Volume per atom and elastic constant C11 of crystals that contain selenium: calculated values

Please find below the volume per atom and elastic constant C11 of 16 crystals that contain selenium, which I calculated with PET-OMat-S in UPET. The column for mean atomic mass requires no calculation, since it follows from the formula.

```
crystal            volume per atom (Å³)  C11 (GPa)  mean atomic mass (u)
Hg6Te3Se2S (P3m1)                  33.2       58.4                148.03
InAuTeSe (R3m)                     32.1       64.0                129.59
CuBiSe2 (R3m)                      27.5       39.3                107.62
Cd5Hg3Se4S4 (R3m)                  28.3       72.9                100.50
TaSe4 (P4/mcc)                     22.8       90.8                 99.37
MgCdHgSe3 (P3m1)                   29.2       68.5                 95.70
RuSe2 (Pa-3)                       18.0      300.9                 86.34
Ni2TeSe (P-3m1)                    17.0      142.0                 80.99
Na2Cd3Se4 (P-43m)                  29.4       46.8                 77.68
ZnSnSeS (P4/mmm)                   22.2      100.1                 73.78
MgZn4Se5 (R3m)                     24.3       91.8                 68.07
MgCuSe2 (R3m)                      23.8       73.0                 61.45
Zn3CdSeS3 (P3m1)                   22.5       94.7                 60.46
TeSeO2 (P4/mmm)                    21.8      260.1                 59.64
Zn5Se2S3 (I-4m2)                   21.5      112.4                 58.10
Mg5TeSe2S2 (R3m)                   26.7       66.7                 47.12
```

The elastic constant C11 and the volume per atom tend to move in opposite directions: crystals with a higher elastic constant C11 mostly show a smaller volume per atom. For InAuTeSe and CuBiSe2 the tendency is reversed. The elastic constant C11 is 64.0 GPa for InAuTeSe and 39.3 GPa for CuBiSe2, while the volume per atom is 32.1 Å³ and 27.5 Å³, so that the volume per atom of InAuTeSe is larger despite its higher elastic constant C11. The tendency does not hold for Cd5Hg3Se4S4 and Mg5TeSe2S2 either. Of these two, Cd5Hg3Se4S4 has the higher elastic constant C11 (72.9 GPa versus 66.7 GPa), and yet its volume per atom of 28.3 Å³ is larger than that of Mg5TeSe2S2, which is 26.7 Å³. The elastic constant C11 is highest for RuSe2 and lowest for CuBiSe2, at 300.9 GPa and 39.3 GPa.